## Calculated band gaps of crystals of four elements

Calculated values of the band gaps for 9 crystals of four elements are summarized below. The calculations used LDA as implemented in GPAW 26.7.0. The geometries were taken from a preceding relaxation with r2SCAN. The column for the mean atomic mass is derived from the formula rather than from the calculations.

| crystal | structure | mean atomic mass (u) | band gap (eV) |
|---|---|---|---|
| Al3GaPN3 | Pm | 28.0 | 0.4 |
| Al2GaIn3N6 | P3m1 | 46.0 | 0.3 |
| HfGe2SnO8 | I-4 | 47.5 | 2.3 |
| NaZr2BiO6 | R3 | 51.0 | 3.2 |
| Hf2TiSnO8 | I-42m | 54.3 | 2.1 |
| SrAl2GaAs | P3m1 | 57.2 | 0.0 |
| HfSnTe2S2 | Imma | 102.8 | 0.0 |
| ScGeBiTe4 | I-4m2 | 119.6 | 0.0 |
| CdPtTeSe | P4/mmm | 128.5 | 0.0 |

Averaged over the 3 crystals that contain oxygen, the band gap is 2.5 eV. For the remaining crystals, the average is 0.1 eV. Crystals with a higher mean atomic mass tend to have a smaller band gap, although the trend is not strict. NaZr2BiO6 runs against this trend. Its mean atomic mass is higher than that of Al3GaPN3 (51.0 u against 28.0 u), yet its band gap is larger (3.2 eV against 0.4 eV). The band gaps obtained with LDA are, as a rule, smaller than measured band gaps.